Calculated degree of spin polarisation near the Fermi level and density of crystals that contain cobalt

Calculated values of degree of spin polarisation near the Fermi level and density follow for 11 crystals that contain cobalt. Method: PBEsol. Program: unnamed code.

| crystal | structure | degree of spin polarisation (%) | density (g/cm³) |
|---|---|---|---|
| FeCo3Ni3 | R3m | 63.10 | 9.2 |
| Al5Co2Pt3 | Cmmm | 12.12 | 10.5 |
| Al5CoNi | R3m | 9.32 | 4.3 |
| ZnCoPb2Se4 | P4/mmm | 71.57 | 6.5 |
| CoCu2Pt2 | R3m | 53.40 | 14.8 |
| Fe7Co | Cmmm | 31.70 | 8.5 |
| Fe3CoCuPd | Amm2 | 52.98 | 9.3 |
| Fe3CoNiPd | Cm | 56.60 | 9.3 |
| ZnCoGe2S4 | P4/mmm | 53.84 | 3.8 |
| Co3RuSi4 | R3 | 38.45 | 7.2 |
| In2Co3Pd3Sn2 | Pmm2 | 35.32 | 9.5 |

The lowest density is that of ZnCoGe2S4, 3.8 g/cm³. The highest is that of CoCu2Pt2, 14.8 g/cm³. Knowing the degree of spin polarisation near the Fermi level of a crystal in this table says little about its density. The degree of spin polarisation near the Fermi level hardly differs between Fe3CoCuPd and ZnCoGe2S4, 52.98 % and 53.84 %. Their density does: 9.3 g/cm³ and 3.8 g/cm³.